## Films with (110) faces, with calculated maximum atomic spin moment, density of states near the Fermi level, surface energy and maximum atomic orbital moment

Here you will find 7 films with (110) faces, each with its maximum atomic spin moment, density of states near the Fermi level, surface energy and maximum atomic orbital moment. None of these values are measured. They come from PBEsol+SOC calculations run in VASP 6.6.1. The atomic positions and cell shapes were taken from a prior relaxation with PBEsol.

```
crystal        crystal structure   film  max. spin moment of an atom (μB)  DOS within 0.2 eV of the Fermi level (states/eV per atom)  surface energy (J/m²)  max. orbital moment of an atom (μB)
Al2GaCo3(110)             P4/mmm  4.0 Å                             0.715                                                      1.469                   2.30                                0.098
CoNi(110)                 P4/mmm  5.1 Å                             1.886                                                      1.582                   2.84                                0.140
Fe(110)                      bcc  5.9 Å                             2.532                                                      1.181                   2.93                                0.052
FeNi(110)                 P4/mmm  3.5 Å                             2.833                                                      0.998                   2.68                                0.069
MnAlCo2(110)             Heusler  6.0 Å                             3.083                                                      1.009                   2.70                                0.037
Mn2GaCo(110)               F-43m  4.0 Å                             3.716                                                      0.664                   2.42                                0.061
Mn2PdPt(110)                Pmmm  4.4 Å                             3.943                                                      0.455                   1.59                                0.062
```

Across the table, a larger maximum atomic spin moment tends to go with a lower density of states near the Fermi level. CoNi(110) and Al2GaCo3(110) go against this tendency. CoNi(110) has the larger maximum atomic spin moment of the two (1.886 μB against 0.715 μB), yet its density of states near the Fermi level (1.582 states/eV per atom) is higher than that of Al2GaCo3(110) (1.469 states/eV per atom).

The maximum atomic spin moment ranges from 0.715 μB for Al2GaCo3(110) to 3.943 μB for Mn2PdPt(110). The 3 crystals that contain manganese have a mean maximum atomic spin moment of 3.581 μB. The others have a mean of 1.992 μB.